## Films that contain cobalt, computed maximum atomic spin moment and work function

For 12 films that contain cobalt, maximum atomic spin moment and work function were computed. The method was PBE, and the program was GPAW 26.7.0. The table shows the results.

```
crystal         crystal structure   film  max. spin moment of an atom (μB)  work function (eV)
ZrTiCoSi2(100)              I-4m2  7.6 Å                              0.42               4.080
AlCoNi(110)          half-Heusler  3.9 Å                              1.35               4.455
CoRh(11-20)                  R-3m  5.3 Å                              2.04               4.478
AlCo2Ni(100)               I4/mmm  7.1 Å                              1.49               4.503
CaCo2P2(100)               I4/mmm  3.9 Å                              0.00               4.511
VFeCoSi(110)                F-43m  6.0 Å                              0.68               4.602
MnGaCo2(110)              Heusler  6.1 Å                              3.18               4.621
FeCo2Si(110)              Heusler  4.0 Å                              2.88               4.742
FeCo(010)                    Amm2  4.0 Å                              2.79               4.755
Fe2CoCu(110)                 Pmmm  6.2 Å                              2.72               4.814
FeCoNi(11-20)                P3m1  8.0 Å                              2.80               4.862
Fe2CoNi(110)                 Pmmm  8.2 Å                              2.78               4.878
```

A larger work function mostly goes with a larger maximum atomic spin moment. Fe2CoNi(110) and MnGaCo2(110) break the trend. The work function is larger for Fe2CoNi(110) (4.878 eV) than for MnGaCo2(110) (4.621 eV). The maximum atomic spin moment is smaller for Fe2CoNi(110) (2.78 μB) than for MnGaCo2(110) (3.18 μB).

Of the crystals in the table, 6 contain iron. Mean work function of this group: 4.776 eV. Mean work function of the others: 4.441 eV. VFeCoSi(110) and MnGaCo2(110) almost match in work function (4.602 eV, 4.621 eV). In maximum atomic spin moment they differ clearly (0.68 μB, 3.18 μB). Fe2CoNi(110) has the largest work function in the table, 4.878 eV. The smallest work function belongs to ZrTiCoSi2(100), with 4.080 eV.